The table lists the distance to the site's neighbours, change in volume per atom and density of states near the Fermi level of 10 titanium-doped crystals, which we calculate with r2SCAN in VASP.

```
crystal   crystal structure                      defect  mean distance to neighbours (Å)  change in volume (%)  DOS within 0.4 eV of the Fermi level (states/eV per atom)
TaVC2                P4/mmm  Ti-doped, cell of 32 atoms                            2.142                -0.732                                                      0.460
Zr2HfN3               P-3m1  Ti-doped, cell of 24 atoms                            2.234                -1.183                                                      0.321
Al5CuWMo             P4/mmm  Ti-doped, cell of 32 atoms                            2.706                 0.519                                                      0.271
TaRu                   R-3m  Ti-doped, cell of 32 atoms                            2.829                -0.442                                                      0.911
Nb3Al                 Pm-3n  Ti-doped, cell of 32 atoms                            3.010                -0.050                                                      1.172
Pd                      fcc  Ti-doped, cell of 27 atoms                            2.728                -0.122                                                      1.413
TaC               rock salt  Ti-doped, cell of 54 atoms                            2.230                -0.232                                                      0.280
Zr2CN                  R-3m  Ti-doped, cell of 28 atoms                            2.271                -1.370                                                      0.249
Nb3Au2               I4/mmm  Ti-doped, cell of 25 atoms                            3.030                -0.272                                                      0.660
LuH2               fluorite  Ti-doped, cell of 24 atoms                            2.011                -4.358                                                      0.200
```

The table shows a tendency for the density of states near the Fermi level to increase with the distance to the site's neighbours. A case that does not fit is the comparison of Ti-doped Al5CuWMo (distance to the site's neighbours 2.706 Å, density of states near the Fermi level 0.271 states/eV per atom) with Ti-doped TaVC2 (distance to the site's neighbours 2.142 Å, density of states near the Fermi level 0.460 states/eV per atom), where the larger distance to the site's neighbours is accompanied by a lower density of states near the Fermi level. Ti-doped Nb3Au2 and Ti-doped Pd contradict the tendency too. The distance to the site's neighbours is 3.030 Å for Ti-doped Nb3Au2 and 2.728 Å for Ti-doped Pd, so Ti-doped Nb3Au2 has the larger distance to the site's neighbours, yet the density of states near the Fermi level of Ti-doped Nb3Au2, at 0.660 states/eV per atom, is lower than the value of 1.413 states/eV per atom for Ti-doped Pd. The distance to the site's neighbours is largest for Ti-doped Nb3Au2, at 3.030 Å, and smallest for Ti-doped LuH2, at 2.011 Å.